This screening covered 16 films that contain gold. Their surface energy and mean nearest-neighbour distance were computed with EAM in LAMMPS and are collected in the table.

| crystal | crystal structure | film | surface energy (J/m²) | mean nearest-neighbour distance (Å) |
|---|---|---|---|---|
| Ag5Au4(110) | I4/mmm | 6.1 Å | 1.213 | 2.793 |
| AuW(110) | CsCl type | 13.6 Å | 1.086 | 2.785 |
| TiAu4(100) | I4/m | 9.7 Å | 1.184 | 2.785 |
| Ag2Au(10-11) | CdI2 type | 4.8 Å | 0.914 | 2.778 |
| Ag3Au2(10-11) | R-3m | 9.9 Å | 1.092 | 2.775 |
| Au3Pd(100) | I4/mmm | 6.1 Å | 1.155 | 2.764 |
| Zr4CoAu(100) | I422 | 6.7 Å | 1.328 | 2.761 |
| Au4Pd(001) | C2/m | 12.0 Å | 1.138 | 2.761 |
| Au2Pd(001) | Cmcm | 8.2 Å | 1.213 | 2.758 |
| Ag6Au(11-20) | R-3 | 3.8 Å | 1.169 | 2.733 |
| AuPd2(001) | Cmcm | 4.0 Å | 1.446 | 2.700 |
| CuAu2Pt3(100) | C2/m | 17.3 Å | 1.877 | 2.666 |
| CoCuAuPt(110) | Pmm2 | 6.7 Å | 1.722 | 2.574 |
| Cu3Au(111) | Cu3Au type | 8.8 Å | 1.313 | 2.570 |
| Ni2AgAu(010) | C2/m | 4.2 Å | 1.394 | 2.534 |
| Cu4Au(10-11) | R-3m | 4.6 Å | 1.452 | 2.486 |

There is a general trend for the surface energy to fall as the mean nearest-neighbour distance rises, although it does not hold for every crystal. The trend has exceptions. Ag5Au4(110) has a larger mean nearest-neighbour distance than Au4Pd(001) (2.793 Å against 2.761 Å), yet its surface energy, 1.213 J/m², is higher than that of Au4Pd(001), 1.138 J/m².

The tendency fails for AuPd2(001) and Cu3Au(111) as well. Although AuPd2(001) is the one with the larger mean nearest-neighbour distance, at 2.700 Å versus 2.570 Å, its surface energy of 1.446 J/m² is higher than the 1.313 J/m² of Cu3Au(111). CuAu2Pt3(100) has the highest surface energy in the set, at 1.877 J/m², while the lowest surface energy belongs to Ag2Au(10-11), at 0.914 J/m².